### Table: maximum gap near the Fermi level and substitution energy of gold-doped crystals

Below are 8 gold-doped crystals. Their maximum gap near the Fermi level and substitution energy come from calculations with PBE, run in VASP 6.6.1.

```
crystal	crystal structure	defect	max. gap near the Fermi level (eV)	substitution energy (eV)
ZnBeSe2	I-42d	Au-doped, cell of 32 atoms	1.9	2.17
PbIF	–	Au-doped, sheet, cell of 24 atoms	1.2	2.38
CdZnS2	P-4m2	Au-doped, −1.5% biaxial strain in the (001) plane, cell of 32 atoms	1.0	2.19
MgZnCd2Te4	I-4	Au-doped, cell of 32 atoms	0.9	1.46
MgHgS2	P-4m2	Au-doped, cell of 32 atoms	0.8	1.37
Mg2ZnS3	Immm	Au-doped, cell of 30 atoms	0.5	1.95
Hf2NiPtGe2	P-4m2	Au-doped, cell of 24 atoms	0.4	1.26
ZnHg2Te3	C2	Au-doped, cell of 24 atoms	0.3	0.42
```

Au-doped ZnBeSe2 has the largest maximum gap near the Fermi level in the table, 1.9 eV. At the other end, Au-doped ZnHg2Te3 has the smallest maximum gap near the Fermi level, 0.3 eV. Most crystals with a higher substitution energy also have a larger maximum gap near the Fermi level. This is a tendency, not a strict rule. Not every pair fits. Compare Au-doped PbIF (substitution energy 2.38 eV, maximum gap near the Fermi level 1.2 eV) with Au-doped ZnBeSe2 (substitution energy 2.17 eV, maximum gap near the Fermi level 1.9 eV). The substitution energy is higher for Au-doped PbIF, and yet the maximum gap near the Fermi level is smaller. Au-doped ZnBeSe2 and Au-doped CdZnS2 have nearly the same substitution energy, 2.17 eV and 2.19 eV. Their values of maximum gap near the Fermi level, however, differ clearly: 1.9 eV against 1.0 eV.